We ran PBEsol calculations in GPAW 26.7.0 for 17 point defects in crystals that contain silicon. The table shows the resulting change in volume per atom and distance to the site's neighbours.

\begin{tabular}{lrrrr}
\hline
crystal & crystal structure & defect & change in volume (\%) & mean distance to neighbours (Å) \\
\hline
Si5GeN8 & Pm & 12.5\% C & 2.6 & 1.8203 \\
TiSi2O6 & C222 & Hf-doped, cell of 36 atoms & 1.8 & 1.9370 \\
HfVSi & P4/nmm & Al-doped, cell of 24 atoms & 0.9 & 2.6728 \\
CoSi2 & fluorite & 6.25\% Ge & 0.9 & 2.3396 \\
Si4Ge3Sn & P3m1 & 6.25\% Al & 0.7 & 2.4351 \\
Si2Ge3SnN8 & Pm & 11.1\% Al & 0.5 & 1.8898 \\
TaMnSi & P-62m & As-doped, cell of 27 atoms & 0.5 & 2.4721 \\
LaRhSi3 & I4mm & 20\% Pd & 0.3 & 2.4254 \\
PdIrSi2 & Pmn2\_1 & 25\% Zn & 0.3 & 2.6406 \\
SiSnC & P3m1 & Sb-doped, cell of 24 atoms & 0.1 & 2.1843 \\
Si8Ge3Sn & P3m1 & P-doped, cell of 36 atoms & -0.1 & 2.3971 \\
ZrTiSi2 & Pmn2\_1 & 25\% Hf & -0.4 & 2.7443 \\
TiSiC2 & P3m1 & 25\% V, +2\% biaxial strain in the (0001) plane & -0.5 & 1.9425 \\
Hf2Si3C5 & P3m1 & N-doped, cell of 30 atoms & -0.6 & 1.9708 \\
TiSi4C5 & Cm & P-doped, cell of 30 atoms & -0.7 & 1.8140 \\
Si4GeSn & P3m1 & Ga-doped, cell of 36 atoms & -1.4 & 2.3979 \\
Si3Ge & Cm & 2.78\% B & -2.0 & 2.0804 \\
\hline
\end{tabular}

The distance to the site's neighbours ranges from 1.8140 Å for P-doped TiSi4C5 to 2.7443 Å for ZrTiSi2 with 25% Hf. Knowing the change in volume per atom tells little about the distance to the site's neighbours here. Averaged over the 4 crystals that contain carbon, the distance to the site's neighbours is 1.9779 Å. For the rest it is 2.3271 Å.